A comparison of substitution energy and maximum gap near the Fermi level across bromine-doped crystals

The substitution energy and maximum gap near the Fermi level shown below were computed for 9 bromine-doped crystals using HSE06 in the unnamed code.

```
crystal,crystal structure,defect,substitution energy (eV),max. gap near the Fermi level (eV)
CdSe,rock salt,"Br-doped, cell of 32 atoms",-0.5,0.308
Ag3AsS4,Pmn2_1,"Br-doped, cell of 32 atoms",0.1,0.729
CdGeP2,I-42d,"Br-doped, cell of 32 atoms",1.0,0.933
HfNb3O6,R-3,"Br-doped, cell of 40 atoms",5.1,0.934
CuInS2,P-4m2,"Br-doped, cell of 32 atoms",1.4,1.006
BaScCuSe3,Cmcm,"Br-doped, cell of 36 atoms",1.1,1.555
ZnCd5Se2S4,Cm,"Br-doped, cell of 24 atoms",1.3,1.731
ZnS,P6_3mc,"Br-doped, cell of 32 atoms",2.5,3.038
BaTiO3,R3m,"Br-doped, cell of 35 atoms",5.3,3.590
```

Crystals with a higher substitution energy tend to have a larger maximum gap near the Fermi level as well. Not every pair follows this pattern. Although Br-doped HfNb3O6 has a higher substitution energy than Br-doped ZnCd5Se2S4, 5.1 eV versus 1.3 eV, its maximum gap near the Fermi level of 0.934 eV is smaller than that of Br-doped ZnCd5Se2S4, which is 1.731 eV. At one end of the range stands Br-doped BaTiO3, with a maximum gap near the Fermi level of 3.590 eV, and at the other Br-doped CdSe, with 0.308 eV.